Crystals that contain tungsten: band gaps

The values in this table are band gaps for 14 crystals that contain tungsten, calculated in PySCF at the LDA level. All structures used here come from an earlier relaxation with r2SCAN+rVV10. The mean atomic mass is listed for reference. It is fixed by the formula rather than computed.

```
crystal            band gap (eV)  mean atomic mass (u)
WSe2 (P6_3/mmc)             0.98                   114
W4TeSe4S3 (Pm)              0.90                   106
WSeS (Pm)                   0.89                    98
W4Te3Se4S (Pm)              0.83                   122
W2MoS6 (P3m1)               0.80                    73
W2MoTe6 (P3m1)              0.80                   137
WTeSe (Pm)                  0.76                   130
W2TeSe2S (Pm)               0.74                   114
W2Te3Se (P3m1)              0.71                   138
ReWTe3S (P3m1)              0.00                   131
WSnS4 (P2/m)                0.00                    72
NbW2MoSe8 (Pmm2)            0.00                    99
TaWMo2Se8 (P-6m2)           0.00                    99
HfNbW2Se8 (Pmm2)            0.00                   106
```

For these crystals, knowing the band gap does not help much in guessing the mean atomic mass.

With LDA, calculated band gaps tend to come out smaller than the measured ones.